### Density of states near the Fermi level and transverse speed of sound of crystals of two elements

Below are 15 crystals of two elements with their density of states near the Fermi level and transverse speed of sound. We computed them with AM05, using SIESTA.

| crystal | DOS within 0.2 eV of the Fermi level (states/eV per atom) | transverse speed of sound (km/s) |
|---|---|---|
| Ti2Ni (antifluorite) | 1.735 | 1.211 |
| NaHg3 (Cu3Au type) | 0.287 | 1.312 |
| SrTl (CsCl type) | 0.564 | 1.588 |
| HfCu (CsCl type) | 1.437 | 1.707 |
| YAu (CsCl type) | 0.598 | 1.954 |
| SrPd2 (cubic Laves) | 0.441 | 2.130 |
| CaPd2 (cubic Laves) | 0.546 | 2.451 |
| NiSb (NiAs type) | 0.534 | 2.513 |
| LaS (rock salt) | 0.555 | 2.756 |
| InN (rock salt) | 0.050 | 3.497 |
| HfSi2 (Fddd) | 0.300 | 3.701 |
| HfC (rock salt) | 0.144 | 3.883 |
| LiAl (Fd-3m) | 0.202 | 4.685 |
| ZrN (rock salt) | 0.320 | 4.708 |
| ScN (rock salt) | 0.030 | 6.160 |

Crystals with a higher density of states near the Fermi level mostly have a lower transverse speed of sound. The trend fails for LaS and NaHg3. LaS has the higher density of states near the Fermi level of the two, 0.555 states/eV per atom against 0.287 states/eV per atom. Still, its transverse speed of sound is higher, at 2.756 km/s against 1.312 km/s. Of the crystals, 3 contain nitrogen. Their mean transverse speed of sound is 4.788 km/s, against 2.491 km/s for the others. The highest transverse speed of sound is found for ScN (6.160 km/s), the lowest transverse speed of sound for Ti2Ni (1.211 km/s).